# The surface energy and mean nearest-neighbour distance of films with (110) faces that contain gold

UPET was used with PET-MAD-S 1.6 to calculate the surface energy and mean nearest-neighbour distance of 13 films with (110) faces that contain gold. The table gives the results.

| crystal | crystal structure | film | surface energy (J/m²) | mean nearest-neighbour distance (Å) |
|---|---|---|---|---|
| AuSn(110) | CsCl type | 12.3 Å | 0.4 | 2.9565 |
| TiAu4(110) | I4/m | 13.6 Å | 1.3 | 2.7961 |
| Li2Au5(110) | C2/m | 8.0 Å | 1.1 | 2.6744 |
| Zr4AgAu(110) | P4/mmm | 4.6 Å | 1.7 | 2.8315 |
| LuAuSn(110) | half-Heusler | 7.0 Å | 1.4 | 2.8211 |
| AuSn3(110) | P4/mmm | 4.2 Å | 0.5 | 2.7782 |
| Hf2Au(110) | I4/mmm | 6.8 Å | 2.1 | 2.8764 |
| CuAu(110) | P4/mmm | 16.0 Å | 1.3 | 2.6760 |
| Ca2AuBi(110) | Heusler | 7.9 Å | 0.6 | 3.1653 |
| YAuPb(110) | half-Heusler | 4.8 Å | 1.1 | 2.8682 |
| Li2GaAu(110) | F-43m | 4.4 Å | 0.8 | 2.5804 |
| AuPd(110) | P4/mmm | 8.0 Å | 1.4 | 2.7946 |
| ZrAu2(110) | I4/mmm | 10.0 Å | 1.3 | 2.8765 |

Here the surface energy does not follow the mean nearest-neighbour distance in any clear pattern. The mean surface energy is 0.8 J/m² for the 3 crystals that contain tin. It is 1.3 J/m² for the remaining ones.